Listed are 11 films that contain gallium with their mean nearest-neighbour distance, band gap, surface energy and ionisation energy, as calculated with PBEsol in the unnamed plane-wave code.

```json
[
  {"crystal": "GaBiO3(001)", "crystal structure": "Pcca", "film": "9.9 Å", "mean nearest-neighbour distance (Å)": 1.90, "band gap (eV)": 1.819, "surface energy (J/m²)": 1.26, "ionisation energy (eV)": 4.6},
  {"crystal": "Zn2GaNO2(100)", "crystal structure": "Cmc2_1", "film": "14.4 Å", "mean nearest-neighbour distance (Å)": 1.91, "band gap (eV)": 1.326, "surface energy (J/m²)": 0.86, "ionisation energy (eV)": 5.7},
  {"crystal": "Ga5AsP4(010)", "crystal structure": "Cm", "film": "7.8 Å", "mean nearest-neighbour distance (Å)": 2.34, "band gap (eV)": 1.071, "surface energy (J/m²)": 0.82, "ionisation energy (eV)": 5.3},
  {"crystal": "Ga2AsP(110)", "crystal structure": "I-42d", "film": "17.7 Å", "mean nearest-neighbour distance (Å)": 2.37, "band gap (eV)": 0.853, "surface energy (J/m²)": 0.81, "ionisation energy (eV)": 5.1},
  {"crystal": "Al2Ga3SbP4(11-20)", "crystal structure": "R3m", "film": "7.9 Å", "mean nearest-neighbour distance (Å)": 2.37, "band gap (eV)": 0.873, "surface energy (J/m²)": 0.73, "ionisation energy (eV)": 5.2},
  {"crystal": "Ga4SbAsP2(11-20)", "crystal structure": "R3m", "film": "6.0 Å", "mean nearest-neighbour distance (Å)": 2.41, "band gap (eV)": 0.167, "surface energy (J/m²)": 0.69, "ionisation energy (eV)": 5.1},
  {"crystal": "AlGaIn2As3P(010)", "crystal structure": "Cm", "film": "8.2 Å", "mean nearest-neighbour distance (Å)": 2.44, "band gap (eV)": 1.107, "surface energy (J/m²)": 0.65, "ionisation energy (eV)": 5.2},
  {"crystal": "Ga3As2P(100)", "crystal structure": "Imm2", "film": "3.9 Å", "mean nearest-neighbour distance (Å)": 2.34, "band gap (eV)": 1.600, "surface energy (J/m²)": 0.60, "ionisation energy (eV)": 5.3},
  {"crystal": "GaInP2(11-20)", "crystal structure": "P3m1", "film": "4.0 Å", "mean nearest-neighbour distance (Å)": 2.34, "band gap (eV)": 1.846, "surface energy (J/m²)": 0.55, "ionisation energy (eV)": 5.7},
  {"crystal": "GaSb(11-20)", "crystal structure": "wurtzite", "film": "8.6 Å", "mean nearest-neighbour distance (Å)": 2.62, "band gap (eV)": 0.901, "surface energy (J/m²)": 0.48, "ionisation energy (eV)": 4.8},
  {"crystal": "GaCuSe2(110)", "crystal structure": "I-42d", "film": "9.8 Å", "mean nearest-neighbour distance (Å)": 2.36, "band gap (eV)": 1.048, "surface energy (J/m²)": 0.43, "ionisation energy (eV)": 5.2}
]
```

In most cases, the mean nearest-neighbour distance decreases as the band gap increases. One exception is AlGaIn2As3P(010) compared with Ga2AsP(110): its band gap is larger (1.107 eV against 0.853 eV), but its mean nearest-neighbour distance is larger (2.44 Å against 2.37 Å). The largest band gap is found for GaInP2(11-20) and the smallest band gap for Ga4SbAsP2(11-20), at 1.846 eV and 0.167 eV. Separating the 3 crystals that contain antimony gives a mean band gap of 0.647 eV for them and 1.334 eV for the rest. For GaBiO3(001) and GaInP2(11-20), the band gap is nearly equal (1.819 eV, 1.846 eV), whereas the mean nearest-neighbour distance is clearly not (1.90 Å, 2.34 Å).